The table below lists the band gaps of 8 crystals that contain arsenic, which I calculated with PBE0 in VASP. The geometries come from an earlier relaxation with PBEsol. The mean atomic mass needs no calculation beyond the formula itself.

```
crystal      structure  band gap (eV)  mean atomic mass (u)
In3SbAs2          P3m1          0.665                 102.7
GaIn3As4         P-43m          1.336                  89.2
Al4SbAs2P         Amm2          1.994                  51.3
Al2In3As3P2         Cm          2.023                  68.5
Mg6SbAs2P         Fmm2          2.291                  44.8
Al3AsP2             Cm          2.841                  36.3
Mg2As2O7          C2/m          5.887                  28.2
Ca2As2O7          C2/m          6.134                  31.1
```

Sorting by mean atomic mass roughly reverses the order by band gap, since higher mean atomic masses tend to come with smaller band gaps. An exception is Al2In3As3P2: its mean atomic mass is higher than that of Al4SbAs2P (68.5 u against 51.3 u), yet its band gap is larger (2.023 eV against 1.994 eV). I get the largest band gap for Ca2As2O7, at 6.134 eV, and the smallest band gap for In3SbAs2, at 0.665 eV.